A look at gap between filled and empty levels, maximum shift of a host atom and outward shift of the neighbours in point defects in crystals that contain silicon

None of the numbers below were measured. The gap between filled and empty levels, maximum shift of a host atom and outward shift of the neighbours of these 8 point defects in crystals that contain silicon were calculated with PBE in Quantum ESPRESSO.

| crystal | crystal structure | defect | gap between filled and empty levels (eV) | max. shift of a host atom (Å) | mean outward shift of neighbours (Å) |
|---|---|---|---|---|---|
| Si14GeSn | P-42m | Ge-on-Si antisite (site 3 of 5), cell of 32 atoms | 0.3 | 0.040 | 0.0 |
| Ge2SiN4 | P2_1/m | Si-on-Ge antisite (site 2 of 2), cell of 28 atoms | 2.7 | 0.092 | -0.1 |
| Si5GeN8 | Pm | N vacancy (site 7 of 8), cell of 27 atoms | 0.0 | 0.149 | -0.1 |
| HfSiC2 | R3m | Hf-on-Si antisite, +2.25% biaxial strain in the (0001) plane, cell of 28 atoms | 1.0 | 0.213 | 0.2 |
| Si3Ge5 | P-43m | Si vacancy, cell of 31 atoms | 0.0 | 0.347 | -0.2 |
| Si7Ge2Sn | R3m | Si vacancy (site 7 of 7), cell of 29 atoms | 0.0 | 0.468 | -0.3 |
| SiGeO4 | Cmmm | O vacancy (next to 1 Ge and 2 Si), cell of 23 atoms | 3.0 | 0.720 | -0.2 |
| Si3Ge3N8 | Pm | Si vacancy (site 1 of 3), cell of 27 atoms | 0.0 | 0.869 | 0.4 |

In this table, maximum shift of a host atom and gap between filled and empty levels show no clear connection.